# Table of shear modulus and elastic constant C13 for crystals that contain titanium

The table lists the shear modulus and elastic constant C13 of 14 crystals that contain titanium, calculated with MACE-MPA-0+D3(BJ) in MACE.

```
crystal        structure  shear modulus (GPa)  C13 (GPa)
HfTiPb2O6         P4/mmm                   89        109
Ba2SrTi3O9         P-3m1                  112         99
TiSn3Se5S3          P3m1                   19          8
BaTiAl2O6         P4/mmm                   93        101
TiSn2Se3S3          P3m1                   21          7
BaSr2Ti3O9         P-3m1                  113        102
ZrTi2S6            P-3m1                   25         14
TiO2              P3_121                   11          1
BaSr2Ti4PbO12     P4/mmm                  105        113
Ba2CaTi3O9         P-3m1                  107        104
ZrHfTiSiO8         I-4m2                   72        141
TiNiCl6               R3                    9          2
KTiCuN2            P-4m2                   18         38
KScTi2O6          P4/mmm                   70        103
```

Crystals with a higher shear modulus tend to have a higher elastic constant C13 as well. The tendency does not hold for Ba2SrTi3O9 and ZrHfTiSiO8: the shear modulus of Ba2SrTi3O9 is higher (112 GPa against 72 GPa), but its elastic constant C13, 99 GPa, is lower than that of ZrHfTiSiO8, 141 GPa. The elastic constant C13 of ZrHfTiSiO8, 141 GPa, is the highest in the table, and that of TiO2, 1 GPa, is the lowest. Among the crystals, 9 contain oxygen. Their mean elastic constant C13 is 97 GPa, that of the others 14 GPa.